Calculation results for point defects in crystals that contain phosphorus, maximum shift of a host atom and maximum gap near the Fermi level

The unnamed code was used with PBE to calculate the maximum shift of a host atom and maximum gap near the Fermi level of 13 point defects in crystals that contain phosphorus. The table gives the results.

| crystal | crystal structure | defect | max. shift of a host atom (Å) | max. gap near the Fermi level (eV) |
|---|---|---|---|---|
| Al4GaAs4P | R3m | As vacancy (site 2 of 4), cell of 39 atoms | 0.505 | 0.22 |
| BP | I-4m2 | P-on-B antisite, +1.5% biaxial strain in the (001) plane, cell of 32 atoms | 0.231 | 0.49 |
| SiGe5AsP5 | – | P vacancy (site 2 of 5), sheet, cell of 35 atoms | 0.422 | 0.55 |
| KCrP2S7 | C2 | S interstitial, cell of 34 atoms | 1.292 | 1.08 |
| Al2InAs2P | Imm2 | In-on-P antisite, cell of 30 atoms | 0.278 | 0.51 |
| In4As3P | Cmm2 | P vacancy, cell of 31 atoms | 0.527 | 0.53 |
| In4AsP3 | P-43m | P vacancy, cell of 31 atoms | 0.381 | 0.21 |
| GaInP2 | Pmn2_1 | P vacancy (next to 1 Ga and 3 In), −2.25% biaxial strain in the (001) plane, cell of 31 atoms | 0.467 | 0.40 |
| In4AsPO10 | P1 | O vacancy (site 5 of 10), cell of 31 atoms | 0.278 | 1.55 |
| Al3As2P | P3m1 | P vacancy, cell of 53 atoms | 0.464 | 0.64 |
| AlGa4In3P8 | Pm | P-on-In antisite (site 2 of 3), cell of 32 atoms | 0.882 | 0.37 |
| AlIn3P4 | P-43m | Li interstitial, cell of 33 atoms | 0.075 | 1.08 |
| Ga2In3As2P3 | Cm | P-on-As antisite (site 1 of 2), cell of 30 atoms | 0.070 | 0.21 |

The maximum gap near the Fermi level and the maximum shift of a host atom are not clearly related here. In maximum shift of a host atom, the S interstitial in KCrP2S7 leads the table with 1.292 Å. The P-on-As antisite in Ga2In3As2P3 comes last with 0.070 Å.